The formation energy, Young's modulus, mean nearest-neighbour distance and bulk modulus below were calculated for 11 crystals that contain indium with PET-OMat-S+D3(BJ), using UPET 0.3.1.

```
crystal,formation energy (eV/atom),Young's modulus (GPa),mean nearest-neighbour distance (Å),bulk modulus (GPa)
Ga6In6Te5SeS6 (P31m),-0.4004,33.66,2.59,26.46
In3Sb3Te8Se (Cm),-0.2210,35.45,2.93,37.24
In6TeSe3S2 (Cm),-0.4871,36.00,2.63,26.21
Ga2In4TeSe5 (Cm),-0.4489,39.52,2.60,27.34
Al3Ga2InSe4S2 (Cm),-0.6543,43.33,2.42,29.66
Ga5InSe4S2 (Cm),-0.5858,45.14,2.43,30.76
AlGa2In3Se3S3 (Cm),-0.5837,46.02,2.49,30.34
In5CuSe4S4 (Cmm2),-0.5351,46.13,2.47,35.27
AlGaInB3P3N3 (P3),-0.5221,239.43,1.79,151.64
Sc2GaIn2N5 (Cm),-0.7847,265.12,2.21,184.61
Al3Ga4InN8 (R-3m),-0.5233,351.61,2.09,222.57
```

Bulk modulus ranges from 26.21 GPa for In6TeSe3S2 to 222.57 GPa for Al3Ga4InN8. The Young's modulus is mostly higher where the bulk modulus is higher. Compare In3Sb3Te8Se with Al3Ga2InSe4S2. With 37.24 GPa, In3Sb3Te8Se has the higher bulk modulus (against 29.66 GPa), yet its Young's modulus of 35.45 GPa is lower than the 43.33 GPa of Al3Ga2InSe4S2.